The density, mean nearest-neighbour distance and formation energy of crystals of space group C222

Calculated with LDA in SIESTA 5.4.2, the density, mean nearest-neighbour distance and formation energy of 11 crystals of space group C222 are set out below. The column of mean atomic mass follows directly from each formula rather than from the calculations.

\begin{tabular}{lrrrr}
\hline
crystal & density (g/cm³) & mean nearest-neighbour distance (Å) & formation energy (eV/atom) & mean atomic mass (u) \\
\hline
TiTa2Si6 & 7.70 & 2.54 & -0.630 & 64.3 \\
Ge2BiSb3Se8 & 6.21 & 2.78 & -0.163 & 96.5 \\
Al8Cu2PtRu & 5.96 & 2.52 & -0.377 & 53.3 \\
Ti3TaSi8 & 5.57 & 2.51 & -0.665 & 45.8 \\
TiNb2Si6 & 5.31 & 2.55 & -0.671 & 44.7 \\
Sr2YTaF12 & 5.23 & 2.09 & -4.103 & 42.1 \\
TiV2Si6 & 4.63 & 2.48 & -0.621 & 35.4 \\
Ti3VSi8 & 4.40 & 2.48 & -0.658 & 34.9 \\
Ge2SnO6 & 3.78 & 1.77 & -1.581 & 40.0 \\
Si2SnO6 & 3.21 & 1.65 & -2.509 & 30.1 \\
Si2GeO6 & 2.92 & 1.62 & -2.622 & 25.0 \\
\hline
\end{tabular}

Of the crystals listed, Ge2BiSb3Se8 has the largest mean nearest-neighbour distance (2.78 Å) and Si2GeO6 the smallest mean nearest-neighbour distance (1.62 Å). There is a general tendency for a higher density to be accompanied by a larger mean nearest-neighbour distance. The tendency does not hold for Al8Cu2PtRu and TiNb2Si6. Here the crystal with the higher density, Al8Cu2PtRu (5.96 g/cm³ against 5.31 g/cm³), has the smaller mean nearest-neighbour distance (2.52 Å against 2.55 Å).